In the table below are the density and mean nearest-neighbour distance of 9 crystals that contain fluorine. These values were not taken from elsewhere but calculated by us with PET-MAD-S 1.6+D3(BJ) in UPET 0.3.1. The mean atomic mass depends only on the formula, so it is not an outcome of the calculations.

| crystal | structure | density (g/cm³) | mean atomic mass (u) | mean nearest-neighbour distance (Å) |
|---|---|---|---|---|
| SrSbSe2F | P4/nmm | 5.372 | 77.3 | 2.59 |
| SrPbF4 | R-3m | 6.167 | 61.8 | 2.51 |
| LuF3 | P-3c1 | 8.935 | 58.0 | 2.25 |
| LiSbBr2F2 | Pmn2_1 | 4.358 | 54.4 | 2.20 |
| Rb2MgZnF6 | P4/mmm | 4.634 | 37.5 | 2.19 |
| MgCdF4 | Cmmm | 4.557 | 35.5 | 2.03 |
| TiMoN2F4 | Amm2 | 3.546 | 31.0 | 1.79 |
| PF5 | P6_3/mmc | 2.757 | 21.0 | 1.56 |
| ScH4NF4 | I4/mcm | 2.313 | 13.9 | 1.51 |

Among these crystals, LuF3 has the highest density, at 8.935 g/cm³, while ScH4NF4 has the lowest, at 2.313 g/cm³. The table suggests that a higher density goes, more often than not, with a higher mean atomic mass. Against this trend, LuF3 combines a higher density than SrSbSe2F (8.935 g/cm³ versus 5.372 g/cm³) with a mean atomic mass that is lower (58.0 u versus 77.3 u). Density is the mean atomic mass divided by the volume per atom, so SrSbSe2F can have heavier atoms than LuF3 and still be less dense if they occupy enough space. This is the case here, with a volume per atom of 23.9 Å³ for SrSbSe2F compared with 10.8 Å³ for LuF3. It should be kept in mind that these calculations say nothing about whether every crystal listed can be synthesised, and some are known only from theory.